# Volume per atom, formation energy and effective electron mass in crystals of space group Cm

This table covers 13 crystals of space group Cm. It shows volume per atom, formation energy and effective electron mass. Each value is a PBEsol result from Quantum ESPRESSO.

| crystal | volume per atom (Å³) | formation energy (eV/atom) | electron mass (mₑ) |
|---|---|---|---|
| NbVMoO8 | 13.29 | −2.31 | 1.038 |
| AlInB6N8 | 8.11 | −0.82 | 0.611 |
| Sc2AlGaS5O | 18.15 | −1.58 | 0.459 |
| Al6SbAs3P2 | 22.94 | −0.41 | 0.322 |
| HfCd2SiO6 | 11.05 | −2.18 | 0.315 |
| AlGa3O6 | 10.19 | −2.23 | 0.273 |
| YAl2GaN4 | 12.44 | −1.12 | 0.243 |
| Mg4TeSeS2 | 25.79 | −1.19 | 0.228 |
| Mg6TeSe2S3 | 25.28 | −1.24 | 0.220 |
| Mg4TeSe3 | 27.80 | −1.10 | 0.190 |
| Mg6Te5Se | 32.01 | −0.88 | 0.174 |
| MgAu2SiSe3S | 23.10 | −0.39 | 0.118 |
| GaIn4AsP4 | 24.71 | −0.23 | 0.040 |

Of all the crystals here, Mg6Te5Se has the largest volume per atom. Its value is 32.01 Å³. The smallest volume per atom is that of AlInB6N8, 8.11 Å³. As a rule, a larger volume per atom goes with a smaller effective electron mass. Some crystals may not follow it. NbVMoO8 goes against this. Its volume per atom is larger than that of AlGa3O6, 13.29 Å³ against 10.19 Å³. Yet its effective electron mass is larger: 1.038 mₑ against 0.273 mₑ. Look also at Al6SbAs3P2 and YAl2GaN4. With 22.94 Å³, Al6SbAs3P2 has the larger volume per atom of the two, while YAl2GaN4 has 12.44 Å³. In effective electron mass, though, Al6SbAs3P2 comes out larger, with 0.322 mₑ against 0.243 mₑ for YAl2GaN4. Of the crystals listed, 4 contain tellurium. On average their volume per atom is 27.72 Å³, against 16.00 Å³ for the rest.